For 9 point defects in crystals that contain tin we have calculated the outward shift of the neighbours, maximum gap near the Fermi level and maximum shift of a host atom with r2SCAN+rVV10, using VASP 6.6.1, and the results are collected in the following table.

```
crystal    crystal structure                                               defect  mean outward shift of neighbours (Å)  max. gap near the Fermi level (eV)  max. shift of a host atom (Å)
GeSnO2                P4/nmm                         Ge vacancy, cell of 31 atoms                                 0.229                                0.84                           0.23
ZrSnS4                  P2/m  S vacancy (next to 2 Sn and 1 Zr), cell of 23 atoms                                 0.151                                0.68                           0.44
SnICl                   Pnma                  Sn-on-Cl antisite, cell of 24 atoms                                 0.136                                0.83                           0.49
PtSnSe2S2                 Pm  S vacancy (next to 1 Pt and 2 Sn), cell of 23 atoms                                 0.101                                0.73                           0.67
Hf2SiSnO8              I-4m2    Sn-on-Hf antisite (8-fold site), cell of 24 atoms                                 0.006                                3.35                           0.05
MgSnTeS                  R3m                   S-on-Te antisite, cell of 28 atoms                                -0.068                                0.43                           0.15
SnSeS                   P3m1    S-on-Sn antisite (next to 6 Se), cell of 24 atoms                                -0.087                                0.71                           0.09
GeSnTeS                  R3m                  Ge-on-Sn antisite, cell of 28 atoms                                -0.163                                0.53                           0.17
Si2GeSn                P-4m2                  Si-on-Sn antisite, cell of 32 atoms                                -0.180                                0.41                           0.18
```

The largest maximum gap near the Fermi level in the table belongs to the Sn-on-Hf antisite in Hf2SiSnO8 (3.35 eV), the smallest to the Si-on-Sn antisite in Si2GeSn (0.41 eV). Crystals with a larger maximum gap near the Fermi level tend to have a larger outward shift of the neighbours as well, though the rule is not without exceptions. Compare the Sn-on-Hf antisite in Hf2SiSnO8 with the S vacancy in ZrSnS4. The maximum gap near the Fermi level is 3.35 eV for the Sn-on-Hf antisite in Hf2SiSnO8 and 0.68 eV for the S vacancy in ZrSnS4, so that of the Sn-on-Hf antisite in Hf2SiSnO8 is larger. Even so, the outward shift of the neighbours of the Sn-on-Hf antisite in Hf2SiSnO8, 0.006 Å, is smaller than that of the S vacancy in ZrSnS4, 0.151 Å.